# Debye temperature and longitudinal speed of sound across crystals that contain calcium

For 17 crystals that contain calcium I calculated the Debye temperature and longitudinal speed of sound with MACE-MPA-0, using MACE, and collected the results below.

| crystal | elastic Debye temperature (K) | longitudinal speed of sound (km/s) |
|---|---|---|
| CaGeO3 (cubic perovskite) | 722 | 7.937 |
| CaNbO3 (cubic perovskite) | 538 | 7.824 |
| CaMg3CdO5 (Imm2) | 605 | 7.212 |
| Ca2Ti2SO5 (Fmm2) | 507 | 6.778 |
| CaAl2 (cubic Laves) | 486 | 6.728 |
| Ca3ZnO4 (Cmmm) | 494 | 6.660 |
| Ca2SnO4 (Pbam) | 505 | 6.573 |
| CaMgZr2P4 (P4/mmm) | 455 | 6.449 |
| CaZrSi2 (Amm2) | 466 | 6.353 |
| Ca2LaRuO6 (R-3) | 438 | 6.154 |
| BaCaRu2O6 (P4/mmm) | 403 | 6.136 |
| Ca3ZnO4 (P-43m) | 357 | 5.797 |
| BaCaHf2O6 (Pmm2) | 431 | 5.764 |
| CaMoSnO6 (P312) | 420 | 5.718 |
| Ca6AuSiN2 (Fm-3m) | 361 | 5.290 |
| Ca6Sb2AsN (Fm-3m) | 303 | 4.948 |
| CaHfPd4P4 (C2/m) | 223 | 4.159 |

On the whole, longitudinal speed of sound goes up with Debye temperature: where the Debye temperature is higher, the longitudinal speed of sound tends to be higher too. Ca2SnO4 and CaAl2 go against this. Ca2SnO4 has the higher Debye temperature of the two (505 K against 486 K), yet its longitudinal speed of sound is lower: 6.573 km/s against 6.728 km/s.